Using PBEsol in the unnamed plane-wave code, we computed the shear modulus and elastic constant C12 of 8 crystals of three elements. The table summarizes what came out. Note for newcomers: the mean atomic mass column comes from the chemical formula, not from the calculations.

```
crystal,structure,shear modulus (GPa),C12 (GPa),mean atomic mass (u)
MnCoF6,R-3,34.82,-15.97,28.48
Ca2AsH,P4/mmm,33.39,33.76,39.02
YGaO3,P6_3cm,76.46,109.03,41.33
SrLiP,P-62m,31.72,27.54,41.84
Al2SbP,R3m,35.34,40.66,51.67
V2AgSb3,P-4m2,59.20,100.85,95.84
ScGaAu,P6_3mc,47.78,111.18,103.88
TiIr2Mo5,P-4m2,119.01,172.72,114.01
```

Sorting by elastic constant C12 and by shear modulus gives broadly similar orders, since crystals with a higher elastic constant C12 tend to have a higher shear modulus. A counterexample: Ca2AsH (elastic constant C12 33.76 GPa, shear modulus 33.39 GPa) and MnCoF6 (elastic constant C12 -15.97 GPa, shear modulus 34.82 GPa). The elastic constant C12 of Ca2AsH is higher, yet its shear modulus is lower. The elastic constant C12 spans a range from -15.97 GPa for MnCoF6 up to 172.72 GPa for TiIr2Mo5.